# Current results on surface energy, minimum direct gap, ionisation energy and mean nearest-neighbour distance for films that contain sodium

The table below lists the surface energy, minimum direct gap, ionisation energy and mean nearest-neighbour distance I have calculated so far for 11 films that contain sodium, using r2SCAN in VASP 6.6.1.

| crystal | crystal structure | film | surface energy (J/m²) | minimum direct gap (eV) | ionisation energy (eV) | mean nearest-neighbour distance (Å) |
|---|---|---|---|---|---|---|
| NaTaN2(11-20) | R-3m | 4.7 Å | 2.289 | 0.72 | 3.7 | 2.126 |
| Na3In2CoO6(010) | C2/m | 4.7 Å | 1.524 | 0.94 | 3.9 | 2.069 |
| NaF(110) | rock salt | 11.3 Å | 0.768 | 5.83 | 6.6 | 2.253 |
| NaYS2(11-20) | R-3m | 4.0 Å | 0.766 | 3.58 | 5.8 | 2.608 |
| Na2PdC2(11-20) | P-3m1 | 4.5 Å | 0.466 | 1.50 | 3.3 | 1.871 |
| NaZnSb(100) | P4/nmm | 4.4 Å | 0.402 | 0.86 | 3.5 | 2.761 |
| Na2Se(110) | antifluorite | 19.3 Å | 0.402 | 2.63 | 4.8 | 2.895 |
| Na3Sb(0001) | P6_3/mmc | 14.3 Å | 0.299 | 1.03 | 2.9 | 3.094 |
| Na3Bi(0001) | P6_3/mmc | 14.4 Å | 0.282 | 0.47 | 2.9 | 3.148 |
| NaInSe2(11-20) | R-3m | 4.0 Å | 0.257 | 2.69 | 5.8 | 2.676 |
| NaReO4(001) | I4_1/a | 11.5 Å | 0.244 | 3.82 | 8.4 | 1.865 |

Broadly, a crystal with a higher ionisation energy also has a larger minimum direct gap in these results. I note an exception in NaTaN2(11-20) compared with Na3Sb(0001): its ionisation energy is higher (3.7 eV versus 2.9 eV), while its minimum direct gap is smaller (0.72 eV versus 1.03 eV). The minimum direct gap ranges from 0.47 eV for Na3Bi(0001) to 5.83 eV for NaF(110).